## Calculated change in volume per atom, gap between filled and empty levels, substitution energy and distance to the site's neighbours for point defects in crystals that contain silicon

The table below lists the change in volume per atom, gap between filled and empty levels, substitution energy and distance to the site's neighbours of 7 point defects in crystals that contain silicon, calculated with HSE06 in the unnamed plane-wave code.

| crystal | crystal structure | defect | change in volume (%) | gap between filled and empty levels (eV) | substitution energy (eV) | mean distance to neighbours (Å) |
|---|---|---|---|---|---|---|
| SrSiO3 | cubic perovskite | Ca-doped, cell of 40 atoms | −0.811 | 4.97 | −0.39 | 2.55 |
| In2Si2O7 | C2/m | Bi-doped, cell of 33 atoms | 1.986 | 4.44 | 1.39 | 2.36 |
| Ni2SiO4 | spinel | Cu-doped, cell of 28 atoms | 0.268 | 2.76 | 2.10 | 2.08 |
| CdCu2SiS4 | Pmn2_1 | Ge-doped, cell of 32 atoms | 0.867 | 2.16 | 0.99 | 2.23 |
| SiC | zinc blende | Fe-doped, cell of 54 atoms | 0.096 | 1.94 | 4.15 | 1.89 |
| SiO2 | P4_12_12 | Pt-doped, cell of 24 atoms | 1.532 | 1.68 | 10.23 | 1.89 |
| ZrSiO4 | I4_1/amd | B-doped, cell of 48 atoms | −1.196 | 1.13 | 4.52 | 1.47 |

- In the table, Ca-doped SrSiO3 has the largest gap between filled and empty levels and B-doped ZrSiO4 the smallest, with values of 4.97 eV and 1.13 eV respectively.
- The table suggests that the gap between filled and empty levels generally follows the distance to the site's neighbours: crystals whose distance to the site's neighbours is larger mostly have a gap between filled and empty levels that is larger too.
- Ge-doped CdCu2SiS4 is one case that doesn't fit. Its distance to the site's neighbours of 2.23 Å is larger than the 2.08 Å of Cu-doped Ni2SiO4. Its gap between filled and empty levels of 2.16 eV is smaller than the 2.76 eV of Cu-doped Ni2SiO4.

The defect energies are for neutral defects, with atoms exchanged with the pure elements.